This table holds calculated lattice parameter a and formation energy for 15 crystals of the CsCl type. The calculations used LAK and were run in VASP 6.6.1. The mean atomic mass column is derived from the formulas, not from the calculations.

```
crystal,a (Å),mean atomic mass (u),formation energy (eV/atom)
AgW,3.24,145.86,1.504
TiMo,3.21,71.91,0.044
AlIr,3.00,109.60,-1.088
LiCu,2.96,35.24,0.057
FeSi,2.74,41.97,0.049
VW,3.10,117.39,-0.054
CuW,3.04,123.69,0.725
LuIr,3.38,183.59,-1.099
TiRh,3.14,75.39,-0.738
NbMo,3.27,94.43,-0.121
TaCu,3.14,122.25,0.205
AlGa,3.25,48.35,0.208
AlPt,3.08,111.03,-0.946
AuW,3.24,190.41,1.059
HfRu,3.27,139.78,-0.947
```

Knowing the lattice parameter a of a crystal in this set says little about its formation energy.